Here are 9 crystals of space group Amm2. We calculated their densities with PBEsol, using GPAW 26.7.0. Don't count the mean atomic mass as a result. It comes from the formula alone.

```
crystal     density (g/cm³)  mean atomic mass (u)
RuW                    16.2                 142.5
CoPd5Ge3               10.5                  89.9
Ni2CuAg3               10.2                  84.1
Co5PdSiGe2              8.8                  63.8
NiAgO4                  6.2                  38.4
RbNbO3                  5.6                  45.3
TiAl4Mo                 4.6                  42.0
Ga4SbP3                 4.6                  61.7
Al5Ru                   4.4                  39.3
```

For the density, the two ends are RuW at 16.2 g/cm³ and Al5Ru at 4.4 g/cm³. Put the density next to the mean atomic mass. Mostly, when one goes up, so does the other. Here's an exception. The density of NiAgO4, 6.2 g/cm³, is higher than the 4.6 g/cm³ of Ga4SbP3. Even so, the mean atomic mass of NiAgO4 is lower: 38.4 u, where Ga4SbP3 has 61.7 u. Look at the volume per atom. For Ga4SbP3 it is 22.47 Å³. For NiAgO4 it is 10.22 Å³. Density is mean atomic mass over volume per atom. So Ga4SbP3 ends up less dense, even with the heavier atoms.